Table of mean nearest-neighbour distance, density of states near the Fermi level and formation energy for crystals that contain tin

For 15 crystals that contain tin I calculated the mean nearest-neighbour distance, density of states near the Fermi level and formation energy with revTPSS, running the calculations in VASP 6.6.1. The results are in the table that follows. Unlike the other columns, the mean atomic mass follows from the formula alone.

```
crystal    structure  mean nearest-neighbour distance (Å)  DOS within 0.2 eV of the Fermi level (states/eV per atom)  formation energy (eV/atom)  mean atomic mass (u)
GeSn3Pb4          P2                                 2.81                                                      0.190                        0.27                   157
PtSn       NiAs type                                 2.73                                                      0.354                       -0.62                   157
SnSb       rock salt                                 3.05                                                      0.438                       -0.05                   120
InSn            C2/m                                 3.29                                                      0.471                       -0.06                   117
InSn            R-3m                                 3.30                                                      0.474                       -0.06                   117
InSn       CsCl type                                 3.23                                                      0.510                       -0.04                   117
AgSn       CsCl type                                 3.02                                                      0.351                        0.02                   113
AgSn       NiAs type                                 2.80                                                      0.358                        0.00                   113
FeRe2SnC      P4/mmm                                 2.16                                                      0.698                        0.25                   112
SnAs       rock salt                                 2.86                                                      0.322                       -0.14                    97
GeSn            C2/m                                 2.74                                                      0.445                        0.01                    96
Si3Sn4C           Pm                                 2.29                                                      0.302                        0.19                    71
Mn2FeSnC      P4/mmm                                 2.08                                                      0.807                       -0.10                    59
Na2SnPbO4      P-6m2                                 2.18                                                      0.107                       -1.36                    54
K4SnP2          R-3m                                 3.00                                                      0.808                       -0.18                    48
```

The density of states near the Fermi level ranges from 0.107 states/eV per atom for Na2SnPbO4 to 0.808 states/eV per atom for K4SnP2. The density of states near the Fermi level and the mean atomic mass do not appear to be related in any clear way here.

The 3 crystals that contain carbon have a mean density of states near the Fermi level of 0.602 states/eV per atom, the others one of 0.402 states/eV per atom. The density of states near the Fermi level of PtSn (0.354 states/eV per atom) is close to that of AgSn (CsCl type) (0.351 states/eV per atom). Their mean atomic masses, however, differ clearly, at 157 u and 113 u.